# Films with (001) faces compared by mean nearest-neighbour distance and surface energy

For 10 films with (001) faces, the mean nearest-neighbour distance and surface energy below were calculated with MACE-MPA-0 in MACE.

| crystal | crystal structure | film | mean nearest-neighbour distance (Å) | surface energy (J/m²) |
|---|---|---|---|---|
| Fe(001) | bcc | 8.5 Å | 2.4697 | 2.5 |
| TiSi2(001) | Cmcm | 5.4 Å | 2.4626 | 1.8 |
| Al3Ni2Rh(001) | C2/m | 18.7 Å | 2.4926 | 1.5 |
| Y2HfO5(001) | Cmcm | 5.4 Å | 2.0971 | 1.4 |
| FeGe(001) | P2_13 | 6.9 Å | 2.3979 | 1.4 |
| ScInO3(001) | C2/m | 19.7 Å | 2.0941 | 0.8 |
| MgAl(001) | P2/m | 7.6 Å | 2.9043 | 0.6 |
| SrWO4(001) | I4_1/a | 8.9 Å | 1.9488 | 0.5 |
| LaSe(001) | rock salt | 15.3 Å | 2.9884 | 0.5 |
| EuS(001) | rock salt | 5.8 Å | 2.8350 | 0.5 |

Sorting by surface energy does not sort the crystals by mean nearest-neighbour distance in any clear way.